For 9 crystals that contain bismuth, we calculated the band gaps with LDA, using SIESTA. The results are given below. The geometries entering these calculations had been relaxed with rVV10. The column of mean atomic mass is determined by the formula, not by the calculations.

```
crystal	band gap (eV)	mean atomic mass (u)
GeBi2Te4 (R-3m)	0.5	143
ScBiSb2Te6 (Cm)	0.6	126
Sr2NbBiO6 (Pmm2)	1.3	57
Ca2NbBiO6 (Pmm2)	1.4	48
GeBi2Sb2S7 (P3m1)	0.4	80
NbSn2BiO6 (Pmm2)	1.5	64
NbPb2BiO6 (Pmm2)	1.2	81
Ba2NbBiO6 (Pmm2)	1.3	67
GeBi2Sb2Te7 (P3m1)	0.3	136
```

- The band gap is largest for NbSn2BiO6 (1.5 eV) and smallest for GeBi2Sb2Te7 (0.3 eV).
- Crystals with a higher mean atomic mass tend to have a smaller band gap.
- Compared with GeBi2Sb2S7, ScBiSb2Te6 has a higher mean atomic mass (126 u against 80 u) but a larger band gap (0.6 eV against 0.4 eV), contrary to the trend.
- The mean band gap is 1.3 eV among the 5 crystals that contain niobium and 0.5 eV among the rest.
- Although their mean atomic mass is almost equal, at 80 u for GeBi2Sb2S7 and 81 u for NbPb2BiO6, the two differ clearly in band gap: 0.4 eV against 1.2 eV.